### Crystals that contain tin compared by band gaps

Listed are 9 crystals that contain tin together with their band gaps. The values were calculated in GPAW with GLLB-SC. The calculations start from structures that had already been relaxed at the HSE06 level. No calculation enters the mean atomic mass, which is determined by the formula of each crystal.

| crystal | structure | band gap (eV) | mean atomic mass (u) |
|---|---|---|---|
| MgSnO3 | cubic perovskite | 3.933 | 38.2 |
| CaSnO3 | cubic perovskite | 4.101 | 41.4 |
| Zr3SnO8 | Cm | 6.855 | 43.4 |
| SnO2 | I-42d | 5.248 | 50.2 |
| SrSnO3 | Imma | 4.019 | 50.9 |
| MgSnAs2 | I-42d | 1.384 | 73.2 |
| SnS | Pnma | 1.609 | 75.4 |
| SnSe2 | I-42d | 2.697 | 92.2 |
| SnPb5S6 | C2/m | 0.740 | 112.3 |

At the upper end of the band gap values stands Zr3SnO8, with 6.855 eV. At the lower end stands SnPb5S6, with 0.740 eV. In general, a higher mean atomic mass goes together with a smaller band gap in this set, although the relation is not strict.

SnO2 and MgSnO3 illustrate that the relation is not strict: SnO2 has the higher mean atomic mass of the two (50.2 u against 38.2 u), yet the larger band gap (5.248 eV against 3.933 eV). Of the crystals listed, 5 contain oxygen. Their band gap averages 4.831 eV, while the remaining crystals average 1.607 eV.